Calculated lattice parameter c, band gap, transverse speed of sound and lattice parameter b of crystals of space group Cmmm that contain nitrogen

Below are PBEsol values of lattice parameter c, band gap, transverse speed of sound and lattice parameter b for 9 crystals of space group Cmmm that contain nitrogen, all calculated with Quantum ESPRESSO.

```
crystal    c (Å)  band gap (eV)  transverse speed of sound (km/s)   b (Å)
Y3InN4     3.412            0.8                               4.0  9.6940
Sc2AlInN4  3.111            0.9                               5.1  8.8907
YAl3N4     3.059            1.6                               5.6  8.5228
Sc3AlN4    3.096            0.2                               6.1  8.7937
YAlIn2N4   3.259            0.5                               3.8  9.0316
Y3GaN4     3.322            0.5                               3.9  9.7683
YSc2InN4   3.277            0.7                               4.5  9.3218
Sc3InN4    3.199            0.7                               5.0  9.0661
ScAlIn2N4  3.177            1.1                               4.2  8.9373
```

Values of transverse speed of sound range from 3.8 km/s for YAlIn2N4 to 6.1 km/s for Sc3AlN4. In most cases, the higher the transverse speed of sound, the smaller the lattice parameter c. The trend does not hold for Y3InN4 and YAlIn2N4, among others: Y3InN4 has the higher transverse speed of sound of the two (4.0 km/s against 3.8 km/s) but a larger lattice parameter c (3.412 Å against 3.259 Å). Averaged over the 6 crystals that contain indium, the transverse speed of sound is 4.4 km/s, against 5.2 km/s for the rest.